The mean nearest-neighbour distance and band gap of crystals of space group P3

The calculations cover 13 crystals of space group P3. They were run with r2SCAN in the unnamed code. The table collects the resulting mean nearest-neighbour distance and band gap. The column for mean atomic mass comes from the chemical formula alone.

| crystal | mean nearest-neighbour distance (Å) | band gap (eV) | mean atomic mass (u) |
|---|---|---|---|
| Si3GeO8 | 1.6176 | 5.51 | 23.74 |
| AlGaI6O18 | 1.8242 | 3.97 | 44.08 |
| Sc3Al3Ga2In3BN12 | 1.9063 | 1.65 | 36.61 |
| Ba2Al3FeO8 | 1.9126 | 2.82 | 38.53 |
| Ba2Al3GaO8 | 1.9130 | 4.34 | 39.52 |
| Ba2ScAl3O8 | 1.9213 | 4.26 | 37.75 |
| Ba2Al3InO8 | 1.9247 | 3.45 | 42.74 |
| NiAuF6 | 1.9447 | 0.00 | 46.21 |
| Ta3Nb2VN6 | 2.0679 | 0.00 | 71.97 |
| Ba2GaIn3O8 | 2.0775 | 2.13 | 58.35 |
| K4NbSbO6 | 2.1682 | 3.26 | 38.92 |
| Ti3Ir3SiGe2 | 2.4933 | 0.00 | 99.29 |
| Ca3Ag3AsP2 | 2.7737 | 0.00 | 64.52 |

The 8 crystals that contain oxygen have a mean band gap of 3.72 eV. The others have a mean of 0.33 eV. The mean atomic mass and the band gap tend to move in opposite directions. A higher mean atomic mass mostly comes with a smaller band gap. An exception appears with AlGaI6O18 and Sc3Al3Ga2In3BN12. Of the two, AlGaI6O18 has the higher mean atomic mass: 44.08 u versus 36.61 u. Its band gap, however, is larger: 3.97 eV versus 1.65 eV.